Calculated density of states near the Fermi level and work function for 9 films that contain silicon follow. Method: vdW-DF-C09, program: SIESTA. The crystal structures used here had been relaxed with PBE.

```
crystal        crystal structure    film  DOS within 0.2 eV of the Fermi level (states/eV per atom)  work function (eV)
NiSi(100)                   Pnma   5.2 Å                                                      0.709                 4.9
NiIrSi2(100)              Pmn2_1   3.5 Å                                                      0.711                 4.6
HfVSi4(010)                 Amm2   8.9 Å                                                      0.508                 4.3
Ta2NbSi6(001)               C222   6.6 Å                                                      0.854                 4.2
ZrHfSi4(100)                Pmma   5.5 Å                                                      0.476                 4.2
Ti2Si3Ge(100)                 C2   8.5 Å                                                      0.479                 4.2
ScVSi4(110)                 F222   6.3 Å                                                      0.480                 4.1
TiSi(001)                   Pnma  10.0 Å                                                      0.856                 3.9
LaCoSi(100)               P4/nmm   8.1 Å                                                      0.604                 2.8
```

Density of states near the Fermi level is highest for TiSi(001), at 0.856 states/eV per atom, and lowest for ZrHfSi4(100), at 0.476 states/eV per atom. Work function and density of states near the Fermi level show no clear relation in this table.